# Table of work function, surface energy and density of states near the Fermi level for films that contain niobium

In this experiment 15 films that contain niobium were calculated with r2SCAN in VASP, and their work function, surface energy and density of states near the Fermi level are set out below.

```
crystal         crystal structure    film  work function (eV)  surface energy (J/m²)  DOS within 0.2 eV of the Fermi level (states/eV per atom)
HfTaNbC3(110)                I4mm   4.5 Å                3.14                    1.8                                                        0.4
TaNbC(11-20)                 P3m1   6.2 Å                3.43                    3.5                                                        0.9
Nb4CN(010)                 P2_1/m   4.7 Å                3.52                    2.9                                                        0.7
TaNb3O8(010)                 Cmmm  10.4 Å                3.73                    1.1                                                        0.4
NbMo3(0001)                  R-3m   5.5 Å                3.81                    3.2                                                        1.0
HfTa2NbC4(010)               C2/m   6.3 Å                3.91                    3.5                                                        0.4
Nb2CS(11-20)             P6_3/mmc   4.9 Å                3.91                    1.9                                                        0.5
Nb2SbC(11-20)            P6_3/mmc   5.0 Å                4.07                    1.8                                                        0.7
NbN(10-10)              NiAs type   7.5 Å                4.07                    2.2                                                        0.5
Ta2NbC3(10-10)              P-3m1   8.2 Å                4.20                    3.3                                                        0.3
NbB2(10-11)                P6/mmm   8.3 Å                4.25                    1.8                                                        0.2
NbIrSi(001)                  Pnma  14.5 Å                4.27                    3.0                                                        0.6
NbWCN(11-20)                 P3m1   5.8 Å                4.35                    3.4                                                        0.6
Nb7Ru(100)                 I4/mmm   4.6 Å                4.40                    2.4                                                        1.3
TiNbAl6(010)                 C2/m   7.6 Å                4.40                    2.1                                                        0.6
```

As far as this table goes, the density of states near the Fermi level does not follow the work function in any clear way.